## Volume per atom, minimum optical phonon frequency and formation energy of crystals of space group P3 that contain oxygen

The volume per atom, minimum optical phonon frequency and formation energy given here for 6 crystals of space group P3 that contain oxygen come from SevenNet-l3i5 calculations in SevenNet 0.13.0.

| crystal | volume per atom (Å³) | min. optical phonon at Γ (cm⁻¹) | formation energy (eV/atom) |
|---|---|---|---|
| Mg4Ta2O9 | 11.42 | 53.42 | −2.57 |
| Si3SnO8 | 17.96 | −55.58 | −2.40 |
| HfSiGe2O8 | 19.97 | −43.81 | −2.31 |
| Si3CO8 | 13.63 | −93.62 | −2.26 |
| SiGeSn2O8 | 20.71 | −78.88 | −1.73 |
| SiGe2PbO8 | 19.60 | −90.58 | −1.59 |

- Where the formation energy is higher, the minimum optical phonon frequency is mostly lower.
- The tendency fails for HfSiGe2O8 compared with Si3SnO8: formation energy −2.31 eV/atom against −2.40 eV/atom, yet minimum optical phonon frequency −43.81 cm⁻¹ against −55.58 cm⁻¹, so its minimum optical phonon frequency is higher despite its higher formation energy.
- The formation energy is highest for SiGe2PbO8 and lowest for Mg4Ta2O9, at −1.59 eV/atom and −2.57 eV/atom.

Phonon frequencies listed as negative are imaginary. A structure with such a mode is not stable in the form given.